Below are 14 crystals that contain niobium with their Fermi velocities. The values were calculated with LAK, using VASP 6.6.1. The structures used here were relaxed beforehand with PBEsol. The mean atomic mass column comes from the formula, not from the calculations.

```
crystal  structure  mean atomic mass (u)  mean Fermi velocity (×10⁵ m/s)
TaNbP2        P3m1                 83.95                            2.00
NbSiC2         R3m                 36.25                            3.46
TiNbC          R3m                 50.93                            3.67
Nb2C     CdI2 type                 65.94                            3.67
HfNbC          R3m                 94.47                            4.27
TiTaNb2       Pmmm                103.66                            4.27
NbRu          R-3m                 96.99                            4.45
TaNbW2        P2/m                160.38                            5.51
TiNbSi2       Immm                 49.24                            6.03
NbMo          R-3m                 94.43                            6.52
NbP      rock salt                 61.94                            7.84
NbW2          Fmmm                153.53                            8.20
HfNbN2      P4/mmm                 74.85                            8.70
NbC      rock salt                 52.46                            8.72
```

Across these crystals, the mean atomic mass says little about the Fermi velocity. Of the crystals, 3 contain tantalum. Their mean Fermi velocity is 3.93 ×10⁵ m/s, that of the others 5.96 ×10⁵ m/s.